**Minimum direct gap, effective electron mass and mean nearest-neighbour distance of selected crystals that contain titanium**

For 11 crystals that contain titanium we give the minimum direct gap, effective electron mass and mean nearest-neighbour distance. All values were computed with LDA using CP2K 2026.2.

```
crystal                 minimum direct gap (eV)  electron mass (mₑ)  mean nearest-neighbour distance (Å)
TiSiO4 (F-43m)                            4.347               3.254                                1.641
ZrTiPb2O6 (R3m)                           2.678               1.198                                2.032
Ti2SnPb3O9 (P4mm)                         2.215               0.747                                2.012
PbTiO3 (Amm2)                             2.209               0.768                                1.964
ZrTiO4 (Pmmn)                             2.200               0.845                                1.974
KLaTi2O6 (I-42m)                          1.887               0.923                                2.062
Cs2TiAg2S4 (P4_2/mcm)                     1.811               0.755                                2.593
Cs2TiAg2Te4 (P4_2/mcm)                    1.071               0.793                                2.910
La3Ti2N3O4 (I-4m2)                        0.856               0.394                                2.123
TiPb3O6 (P4/mmm)                          0.843               0.234                                2.119
Sc3Ti2N3O4 (I-4m2)                        0.339               0.525                                1.954
```

Of all the entries, TiSiO4 has the largest minimum direct gap, at 4.347 eV. The smallest is that of Sc3Ti2N3O4, at 0.339 eV. The minimum direct gap and the effective electron mass tend to rise together. Compare Ti2SnPb3O9 with KLaTi2O6: the minimum direct gap is 2.215 eV and 1.887 eV respectively, so Ti2SnPb3O9 has the larger minimum direct gap, yet its effective electron mass is smaller (0.747 mₑ against 0.923 mₑ).